Table of band gap and electron affinity for films with (010) faces

CP2K calculations with LDA gave the band gap and electron affinity of the 15 films with (010) faces tabulated below. Structures had been relaxed with PBEsol before these calculations.

```
crystal,crystal structure,film,band gap (eV),electron affinity (eV)
MgSiN2(010),Pna2_1,12.9 Å,3.0,2.889
LaYSc2O6(010),Cm,3.5 Å,2.8,2.715
GaHO2(010),Pnma,7.4 Å,2.5,4.524
GaAl3N4(010),Cm,7.8 Å,2.5,3.475
Mg2ZnO3(010),Immm,6.3 Å,2.3,2.980
ScAl2InO6(010),P2_1/c,7.7 Å,2.3,4.283
ZrTiPb2O6(010),Amm2,12.0 Å,2.3,3.533
AlBN2(010),Pmc2_1,5.0 Å,2.0,3.394
GaAlAs2(010),Cm,10.0 Å,1.3,4.020
Si4GeSn(010),Imm2,"6.0 Å, H-capped",1.1,3.430
Sb4Te3Se3(010),C2/m,4.1 Å,1.0,3.760
Si4GeC(010),Cm,3.6 Å,0.8,4.376
Ge3SnTe2Se2(010),Cm,4.1 Å,0.8,4.119
Ga2In2BiP3(010),Cm,6.1 Å,0.2,4.830
Ga5SbAs2P2(010),Cm,6.0 Å,0.1,4.997
```

The largest electron affinity belongs to Ga5SbAs2P2(010) (4.997 eV), the smallest electron affinity to LaYSc2O6(010) (2.715 eV). The electron affinity mostly falls as the band gap rises, being smaller in crystals whose band gap is larger.

Against this, GaHO2(010) has a larger band gap than Si4GeSn(010) (2.5 eV against 1.1 eV) but a larger electron affinity (4.524 eV against 3.430 eV). Mean electron affinity: 4.369 eV for the 5 crystals that contain gallium, 3.548 eV for the rest.